Computed ionisation energy, electron affinity and band gap for films with (11-20) faces that contain tin

I computed the ionisation energy, electron affinity and band gap of 16 films with (11-20) faces that contain tin at the r2SCAN level with the unnamed plane-wave code, and the table below summarizes the values. Before these calculations, I relaxed all structures with PBEsol.

| crystal | crystal structure | film | ionisation energy (eV) | electron affinity (eV) | band gap (eV) |
|---|---|---|---|---|---|
| Sn(11-20) | R-3 | 7.0 Å, H-capped | 4.868 | 3.88 | 0.989 |
| Si2Ge3Sn(11-20) | P3m1 | 8.1 Å, H-capped | 4.682 | 3.27 | 1.409 |
| Si3GeSnC3(11-20) | R3m | 6.7 Å | 4.710 | 4.31 | 0.402 |
| SnPb4Se5(11-20) | R-3m | 4.3 Å | 4.791 | 3.17 | 1.625 |
| CdSnO3(11-20) | R-3 | 11.0 Å | 7.117 | 5.50 | 1.614 |
| GeSn3C2(11-20) | P3m1 | 7.5 Å | 4.553 | 4.15 | 0.402 |
| SiGeSn(11-20) | P3m1 | 8.3 Å, H-capped | 4.687 | 3.40 | 1.290 |
| Ge2Sn(11-20) | P3m1 | 8.5 Å, H-capped | 4.606 | 3.60 | 1.002 |
| Ge3Sn(11-20) | P3m1 | 4.2 Å, H-capped | 5.520 | 2.69 | 2.828 |
| MgSnAs2(11-20) | R3m | 6.4 Å | 5.213 | 5.05 | 0.159 |
| GeSn(11-20) | P3m1 | 4.3 Å, H-capped | 5.077 | 3.31 | 1.764 |
| Si3GeSn2C4(11-20) | R3m | 3.4 Å | 4.876 | 3.93 | 0.947 |
| Zr2AuIrSn2(11-20) | R3m | 4.5 Å | 4.175 | 3.91 | 0.262 |
| CdSnSb2(11-20) | R3m | 4.6 Å | 5.103 | 4.25 | 0.858 |
| SiGe2Sn(11-20) | P3m1 | 6.2 Å, H-capped | 5.172 | 3.07 | 2.098 |
| SiGeSn2(11-20) | R3m | 8.5 Å, H-capped | 4.648 | 3.69 | 0.962 |

In general, the electron affinity is smaller where the band gap is larger, though not in every case. This does not hold for CdSnO3(11-20) and Zr2AuIrSn2(11-20). Although the band gap of CdSnO3(11-20) is larger (1.614 eV compared with 0.262 eV), its electron affinity of 5.50 eV is larger than the 3.91 eV of Zr2AuIrSn2(11-20). Ge3Sn(11-20) has the largest band gap in the table, at 2.828 eV, while the smallest band gap, 0.159 eV, belongs to MgSnAs2(11-20). I find a mean band gap of 0.584 eV for the 3 crystals that contain carbon, and 1.297 eV for the rest.